The table below lists the formation energy, density, band gap and volume per atom of 12 crystals that contain lithium, all calculated with PBE in VASP. Keep in mind that PBE tends to overestimate volumes a little, which makes the densities slightly too low.

| crystal | structure | formation energy (eV/atom) | density (g/cm³) | band gap (eV) | volume per atom (Å³) |
|---|---|---|---|---|---|
| Li6BrClO2 | P4/mmm | -1.7906 | 2.572 | 4.61 | 12.2 |
| Li2TaNbO6 | C2 | -2.6278 | 5.082 | 3.81 | 12.5 |
| Li2CO3 | P6_3/mcm | -1.8734 | 2.448 | 3.76 | 8.4 |
| Li2BrF | Pmmn | -2.1285 | 3.149 | 3.72 | 14.9 |
| LiAlW2O8 | P2 | -2.3539 | 6.920 | 3.03 | 10.6 |
| Li3PTe4 | I-42m | -0.4763 | 3.889 | 0.79 | 30.0 |
| LiPt2Sn | P6_3/mmc | -0.4842 | 11.854 | 0.00 | 18.1 |
| Li2Au | R3m | -0.2708 | 6.740 | 0.00 | 17.3 |
| LiMg2Zn | Heusler | -0.1401 | 2.761 | 0.00 | 18.2 |
| Li5CdAg6Sn4 | Fmm2 | -0.2208 | 6.968 | 0.00 | 18.9 |
| Li2BiSbS4 | Pmma | -0.6495 | 4.657 | 0.00 | 21.1 |
| LiIn2Pd | Heusler | -0.4521 | 7.778 | 0.00 | 18.3 |

LiMg2Zn has the highest formation energy in the table, at -0.1401 eV/atom. The lowest formation energy belongs to Li2TaNbO6, at -2.6278 eV/atom. There is a tendency for a larger band gap to go with a lower formation energy. It is a tendency, not a strict rule. Compare Li6BrClO2 with LiAlW2O8: the band gap is 4.61 eV for Li6BrClO2 and 3.03 eV for LiAlW2O8, so Li6BrClO2 has the larger band gap. Even so, its formation energy of -1.7906 eV/atom is higher than the -2.3539 eV/atom of LiAlW2O8.